**Exercise: density of states near the Fermi level and distance to the site's neighbours for a set of phosphorus-doped crystals**

Here 13 phosphorus-doped crystals are set out with their density of states near the Fermi level and distance to the site's neighbours. None of these figures is measured: each was computed with PBE in VASP.

| crystal | crystal structure | defect | DOS within 0.4 eV of the Fermi level (states/eV per atom) | mean distance to neighbours (Å) |
|---|---|---|---|---|
| ZrAs2 | Pnma | P-doped, cell of 24 atoms | 0.190 | 2.849 |
| Hf2CS | R-3m | P-doped, cell of 28 atoms | 0.254 | 2.649 |
| IrTeSe | R3 | P-doped, cell of 24 atoms | 0.606 | 2.448 |
| HfC | I4/mmm | P-doped, −0.8% biaxial strain in the (001) plane, cell of 32 atoms | 0.152 | 2.439 |
| PdAs2 | Pa-3 | P-doped, cell of 24 atoms | 0.271 | 2.439 |
| Hf3TiC4 | R-3m | P-doped, cell of 32 atoms | 0.175 | 2.414 |
| Nb2C | CdI2 type | P-doped, cell of 27 atoms | 0.513 | 2.348 |
| Si3C | R-3m | P-doped, cell of 32 atoms | 0.178 | 2.338 |
| TaSiC2 | P3m1 | P-doped, cell of 36 atoms | 0.358 | 2.323 |
| FeCo3S8 | R-3 | P-doped, cell of 24 atoms | 0.435 | 2.243 |
| NbSi3C4 | P3m1 | P-doped, cell of 32 atoms | 0.214 | 2.192 |
| PtIrO4 | P-42_1m | P-doped, cell of 24 atoms | 0.529 | 2.134 |
| Si5GeC4 | Cm | P-doped, cell of 30 atoms | 0.137 | 1.852 |

No crystal in the table exceeds the distance to the site's neighbours of P-doped ZrAs2, which is 2.849 Å, and none falls below that of P-doped Si5GeC4, which is 1.852 Å. No clear tendency links the distances to the site's neighbours to the densities of states near the Fermi level of these crystals.